For 6 crystals that contain tin, the mean nearest-neighbour distance, formation energy and Young's modulus were calculated with LDA using VASP and are given below.

```
crystal    structure  mean nearest-neighbour distance (Å)  formation energy (eV/atom)  Young's modulus (GPa)
Sn2SeS          R-3m                               2.8800                     -0.4750                     88
SnS        rock salt                               2.8461                     -0.5226                     88
K2SnBi2S6      P-31m                               2.7228                     -0.7677                     47
Sn4SeS7          R3m                               2.5677                     -0.4818                     69
SiSn            Pmma                               2.4955                      0.1414                     88
Si2Ge3Sn       I-4m2                               2.4438                      0.0660                    116
```

Values of formation energy extend from -0.7677 eV/atom, calculated for K2SnBi2S6, up to 0.1414 eV/atom, calculated for SiSn. Crystals with a higher Young's modulus tend to have a higher formation energy as well. One departure is seen for SnS, whose Young's modulus of 88 GPa is higher than the 69 GPa of Sn4SeS7, while its formation energy of -0.5226 eV/atom is lower than the -0.4818 eV/atom of Sn4SeS7.